### Point defects in crystals that contain aluminium: outward shift of the neighbours, gap between filled and empty levels and defect formation energy

Listed here are 12 point defects in crystals that contain aluminium, each with its outward shift of the neighbours, gap between filled and empty levels and defect formation energy as calculated in VASP at the r2SCAN level.

\begin{tabular}{lrrrrr}
\hline
crystal & crystal structure & defect & mean outward shift of neighbours (Å) & gap between filled and empty levels (eV) & defect formation energy (eV) \\
\hline
AlInO3 & Cm & In vacancy (4-fold site), cell of 29 atoms & 0.092 & 0.582 & 7.4 \\
Al5GaN6 & P3m1 & N vacancy (site 6 of 6), cell of 47 atoms & -0.038 & 0.000 & 6.6 \\
GaAl3N4 & P3m1 & N vacancy (site 4 of 4), cell of 31 atoms & -0.032 & 0.000 & 6.5 \\
Al2SiO5 & Pnma & Si-on-Al antisite (6-fold site), cell of 32 atoms & -0.064 & 0.000 & 5.8 \\
GaAlP2 & P3m1 & P-on-Al antisite, cell of 36 atoms & 0.027 & 0.362 & 3.4 \\
Al2AsP & P3m1 & P-on-Al antisite (site 3 of 6), cell of 48 atoms & 0.053 & 0.287 & 3.1 \\
InAlSb2 & P-4m2 & Al-on-Sb antisite, cell of 32 atoms & -0.117 & 0.000 & 2.4 \\
AlInP2 & P-4m2 & In-on-Al antisite, cell of 32 atoms & 0.138 & 1.773 & 0.7 \\
Al3SbAsP & P3m1 & As-on-P antisite, cell of 24 atoms & 0.054 & 0.728 & 0.1 \\
Al3SbAs2 & I-4m2 & As-on-Sb antisite, cell of 30 atoms & -0.145 & 1.595 & -0.9 \\
AlGaAg2S4 & I-4 & Al-on-Ga antisite, cell of 32 atoms & -0.027 & 2.123 & -1.1 \\
Al3Ga5N8 & P3m1 & Al-on-Ga antisite (site 5 of 5), cell of 48 atoms & -0.054 & 2.947 & -2.0 \\
\hline
\end{tabular}

Sorting the table by defect formation energy shows the gap between filled and empty levels mostly falling, so crystals with a higher defect formation energy usually have a smaller gap between filled and empty levels. The tendency does not hold for the In vacancy in AlInO3 and the Al-on-Sb antisite in InAlSb2. Although the defect formation energy of the In vacancy in AlInO3 is higher (7.4 eV against 2.4 eV), its gap between filled and empty levels is larger than that of the Al-on-Sb antisite in InAlSb2 (0.582 eV against 0.000 eV). These energies describe neutral defects, where atoms are exchanged with the pure elements.